We calculated the density and volume per atom of 20 crystals of space group I4/mmm with PBE, using VASP, and collected the results in the table. Mean atomic masses were taken from the formulas, not from the calculations.

| crystal | density (g/cm³) | mean atomic mass (u) | volume per atom (Å³) |
|---|---|---|---|
| W | 18.470 | 184 | 16.53 |
| Hf4C3 | 12.487 | 107 | 14.25 |
| NbRu2Mo | 10.571 | 98 | 15.35 |
| TaAl2Ag | 8.485 | 86 | 16.77 |
| SiGe2SnPb8 | 8.407 | 162 | 32.09 |
| Fe5CuPd2N2 | 8.384 | 58 | 11.56 |
| Fe4Co | 8.112 | 56 | 11.56 |
| Ce2Sb | 7.574 | 134 | 29.38 |
| CuSn2 | 7.527 | 100 | 22.13 |
| SrCaCu2O4 | 5.120 | 40 | 12.93 |
| KLaBi | 5.097 | 129 | 42.03 |
| Mg5Cd2O7 | 4.921 | 33 | 11.05 |
| Sr2TiO4 | 4.883 | 41 | 13.95 |
| Ta2Te5 | 4.706 | 143 | 50.40 |
| Cs5Sr2As3 | 4.075 | 106 | 43.38 |
| Li2MgNb2O7 | 3.954 | 28 | 11.76 |
| NaCuO | 3.621 | 34 | 15.67 |
| Sc2AgS4 | 3.528 | 47 | 21.92 |
| TiAl2 | 3.465 | 34 | 16.27 |
| K4I2O | 2.779 | 61 | 36.39 |

Among these crystals, Mg5Cd2O7 has the smallest volume per atom (11.05 Å³) and Ta2Te5 the largest (50.40 Å³). Where the volume per atom is larger, the mean atomic mass is usually higher too. One pair that goes against it is Cs5Sr2As3 (volume per atom 43.38 Å³, mean atomic mass 106 u) and W (volume per atom 16.53 Å³, mean atomic mass 184 u). Cs5Sr2As3 has the larger volume per atom, yet its mean atomic mass is lower. For W the volume per atom is 16.53 Å³ and the mean atomic mass 184 u. For TiAl2 these are 16.27 Å³ and 34 u: nearly the same volume per atom, clearly different mean atomic mass.